Below are the effective hole mass and effective electron mass of 10 crystals of four elements. They were calculated with LDA. The program was SIESTA. The crystal structures had been relaxed beforehand with a different method, rev-vdW-DF2. A calculated result does not prove that a crystal can be made. Some of these crystals exist only on paper.

\begin{tabular}{lrr}
\hline
crystal & hole mass (mₑ) & electron mass (mₑ) \\
\hline
GeBiSbTe4 (R3m) & 0.059 & 0.088 \\
GeBiSbTe4 (P2\_1/m) & 0.066 & 0.111 \\
GeSnPI (Pmn2\_1) & 0.672 & 0.250 \\
GaB3P2N2 (P3m1) & 0.958 & 0.330 \\
Y2GeSb2Te7 (P3m1) & 0.345 & 0.400 \\
ScGe2SbTe5 (P3m1) & 0.121 & 0.424 \\
WMoTe2S2 (P3m1) & 0.888 & 0.529 \\
ScGe2SbS5 (P3m1) & 1.294 & 0.768 \\
MnGeP2Se6 (C2) & 0.671 & 1.938 \\
CrCoBr3Cl3 (R3) & 3.013 & 3.376 \\
\hline
\end{tabular}

The effective electron mass ranges from 0.088 mₑ for GeBiSbTe4 (R3m) to 3.376 mₑ for CrCoBr3Cl3. The table shows a tendency. The effective electron mass mostly grows with the effective hole mass.

Compare GeSnPI with ScGe2SbTe5. The effective hole mass is larger for GeSnPI (0.672 mₑ against 0.121 mₑ). The effective electron mass is smaller for GeSnPI (0.250 mₑ against 0.424 mₑ). This runs against the tendency. The tendency also fails for GaB3P2N2 and MnGeP2Se6. Here GaB3P2N2 has a larger effective hole mass (0.958 mₑ versus 0.671 mₑ). Its effective electron mass, however, is smaller (0.330 mₑ versus 1.938 mₑ). Consider the 5 crystals that contain tellurium. Their effective electron mass has a mean of 0.310 mₑ. The other crystals have a mean effective electron mass of 1.332 mₑ. In effective hole mass, GeSnPI and MnGeP2Se6 hardly differ (0.672 mₑ and 0.671 mₑ). In effective electron mass they differ clearly (0.250 mₑ and 1.938 mₑ).